### Crystals that contain sulfur: calculated elastic constant C44, density, bulk modulus and volume per atom

The elastic constant C44, density, bulk modulus and volume per atom given here for 10 crystals that contain sulfur are results of rev-vdW-DF2 calculations run in VASP 6.6.1.

```
crystal    structure  C44 (GPa)  density (g/cm³)  bulk modulus (GPa)  volume per atom (Å³)
RuS2            Pa-3       98.1            6.146              179.75                  14.9
CrMoS4         P-6m2       16.5            4.508               55.71                  17.0
AlAuS2        P4/mmm       33.0            6.836               98.64                  17.5
ReSeS          P-3m1       12.6            8.885               47.05                  18.5
TiS2       CdI2 type       16.7            3.319               41.23                  18.7
WSeS            P3m1       10.5            8.505               47.87                  19.2
TiWSe2S2        P3m1       10.8            6.400               48.90                  19.6
GaS         P6_3/mmc        9.4            3.874               34.68                  21.8
HfSeS          P-3m1       11.7            6.858               36.20                  23.4
HfSnSe2S2      P-3m1       11.4            6.025               34.91                  23.9
```

The elastic constant C44 tends to fall as the volume per atom rises across the table. An exception appears when HfSeS is compared with WSeS. With a volume per atom of 23.4 Å³ against 19.2 Å³, HfSeS has the larger volume per atom, while its elastic constant C44 (11.7 GPa) is higher than that of WSeS (10.5 GPa).